Calculations with PET-OMAD-S in UPET gave the longitudinal speed of sound, elastic constant C11 and formation energy of the 15 crystals of space group P4/mmm listed here.

| crystal | longitudinal speed of sound (km/s) | C11 (GPa) | formation energy (eV/atom) |
|---|---|---|---|
| W2SiC | 5.084 | 337.0 | 0.8162 |
| TaAu | 4.064 | 279.7 | −0.0988 |
| GeSnTe2 | 3.541 | 81.3 | −0.1702 |
| Ti2AlCu | 5.673 | 141.8 | −0.2390 |
| LuYTl6 | 2.428 | 63.7 | −0.2542 |
| GaPt6Pb | 3.719 | 244.8 | −0.2762 |
| ZnAgPt2 | 3.946 | 272.9 | −0.2781 |
| TiTaNbAl5 | 6.003 | 175.8 | −0.3094 |
| Cd2Sn2TeSe3 | 3.579 | 117.3 | −0.3947 |
| CaIn2Sn | 3.399 | 73.3 | −0.4163 |
| Mg2AsH | 5.670 | 107.5 | −0.4212 |
| CaSnBi2 | 2.782 | 61.2 | −0.4527 |
| AlGaRu2 | 5.966 | 299.1 | −0.4695 |
| NbAl2Ru3 | 6.424 | 376.7 | −0.6017 |
| ZrSiN2 | 7.275 | 359.8 | −0.7687 |

The highest longitudinal speed of sound was found for ZrSiN2, at 7.275 km/s. The lowest longitudinal speed of sound belonged to LuYTl6, at 2.428 km/s. Crystals with a higher elastic constant C11 mostly had a higher longitudinal speed of sound as well. W2SiC and TiTaNbAl5 did not follow this tendency. W2SiC had the higher elastic constant C11 of the two (337.0 GPa against 175.8 GPa), but its longitudinal speed of sound of 5.084 km/s was lower than the 6.003 km/s of TiTaNbAl5. The comparison of GaPt6Pb with Mg2AsH gave another exception. GaPt6Pb had the higher elastic constant C11, at 244.8 GPa against 107.5 GPa, and yet its longitudinal speed of sound was lower, at 3.719 km/s against 5.670 km/s.